Calculated mean nearest-neighbour distance and surface energy of films with (101) faces

Calculations with PET-OMat-S in UPET 0.3.1 gave the mean nearest-neighbour distance and surface energy of 15 films with (101) faces, which are collected in the table below.

```json
[
  {"crystal": "Li4WO4(101)", "crystal structure": "I4/m", "film": "8.8 Å", "mean nearest-neighbour distance (Å)": 1.90, "surface energy (J/m²)": 0.423},
  {"crystal": "NiS(101)", "crystal structure": "P4_2/mmc", "film": "8.5 Å", "mean nearest-neighbour distance (Å)": 2.16, "surface energy (J/m²)": 0.690},
  {"crystal": "HfWO4(101)", "crystal structure": "P4/mmm", "film": "8.7 Å", "mean nearest-neighbour distance (Å)": 2.16, "surface energy (J/m²)": 1.066},
  {"crystal": "ZnIr2B2(101)", "crystal structure": "I4/mmm", "film": "11.6 Å", "mean nearest-neighbour distance (Å)": 2.19, "surface energy (J/m²)": 1.861},
  {"crystal": "CoNiSi4(101)", "crystal structure": "P4/mmm", "film": "9.2 Å", "mean nearest-neighbour distance (Å)": 2.30, "surface energy (J/m²)": 1.306},
  {"crystal": "SrCo2As2(101)", "crystal structure": "I4/mmm", "film": "11.3 Å", "mean nearest-neighbour distance (Å)": 2.46, "surface energy (J/m²)": 0.839},
  {"crystal": "FeNi(101)", "crystal structure": "P4/mmm", "film": "8.1 Å", "mean nearest-neighbour distance (Å)": 2.48, "surface energy (J/m²)": 2.148},
  {"crystal": "NbNiGe2(101)", "crystal structure": "P4/nmm", "film": "10.1 Å", "mean nearest-neighbour distance (Å)": 2.50, "surface energy (J/m²)": 1.550},
  {"crystal": "Zr2Fe(101)", "crystal structure": "I4/mcm", "film": "8.3 Å", "mean nearest-neighbour distance (Å)": 2.55, "surface energy (J/m²)": 1.613},
  {"crystal": "VSb2(101)", "crystal structure": "I4/mcm", "film": "4.2 Å", "mean nearest-neighbour distance (Å)": 2.56, "surface energy (J/m²)": 0.753},
  {"crystal": "WSi2(101)", "crystal structure": "I4/mmm", "film": "9.0 Å", "mean nearest-neighbour distance (Å)": 2.57, "surface energy (J/m²)": 2.113},
  {"crystal": "In2Ni(101)", "crystal structure": "I4/mcm", "film": "10.5 Å", "mean nearest-neighbour distance (Å)": 2.64, "surface energy (J/m²)": 0.637},
  {"crystal": "PdPt(101)", "crystal structure": "P4/mmm", "film": "13.5 Å", "mean nearest-neighbour distance (Å)": 2.77, "surface energy (J/m²)": 1.435},
  {"crystal": "TaSn2(101)", "crystal structure": "I4/mcm", "film": "8.6 Å", "mean nearest-neighbour distance (Å)": 2.82, "surface energy (J/m²)": 0.990},
  {"crystal": "In(101)", "crystal structure": "I4/mmm", "film": "8.3 Å", "mean nearest-neighbour distance (Å)": 3.32, "surface energy (J/m²)": 0.231}
]
```

The largest mean nearest-neighbour distance in the table was that of In(101) (3.32 Å), and the smallest was that of Li4WO4(101) (1.90 Å). The surface energy and the mean nearest-neighbour distance did not appear to be related in any clear way for these crystals.